The band gap, net spin moment per atom and surface energy given here for 6 films that contain zinc are calculated values (PBEsol, VASP).

```json
[
  {"crystal": "CaMnZn2(100)", "crystal structure": "P4/nmm", "film": "4.0 Å", "band gap (eV)": 0.0, "net moment per atom (μB)": 0.82, "surface energy (J/m²)": 0.85},
  {"crystal": "MnZn2Au(110)", "crystal structure": "P4/mmm", "film": "7.8 Å", "band gap (eV)": 0.0, "net moment per atom (μB)": 0.81, "surface energy (J/m²)": 1.45},
  {"crystal": "MnZnSe2(11-20)", "crystal structure": "P3m1", "film": "8.1 Å", "band gap (eV)": 0.5, "net moment per atom (μB)": 1.25, "surface energy (J/m²)": 0.38},
  {"crystal": "Mn2ZnAl(110)", "crystal structure": "P4/mmm", "film": "3.8 Å", "band gap (eV)": 0.0, "net moment per atom (μB)": 1.68, "surface energy (J/m²)": 2.03},
  {"crystal": "CeZnSbO(100)", "crystal structure": "P4/nmm", "film": "6.1 Å", "band gap (eV)": 0.0, "net moment per atom (μB)": 0.22, "surface energy (J/m²)": 0.82},
  {"crystal": "MnZnS2(11-20)", "crystal structure": "P3m1", "film": "5.8 Å", "band gap (eV)": 0.4, "net moment per atom (μB)": 1.25, "surface energy (J/m²)": 0.52}
]
```

In general, the band gap is smaller where the surface energy is higher. Among the listed crystals, the surface energy is highest for Mn2ZnAl(110) (2.03 J/m²) and lowest for MnZnSe2(11-20) (0.38 J/m²).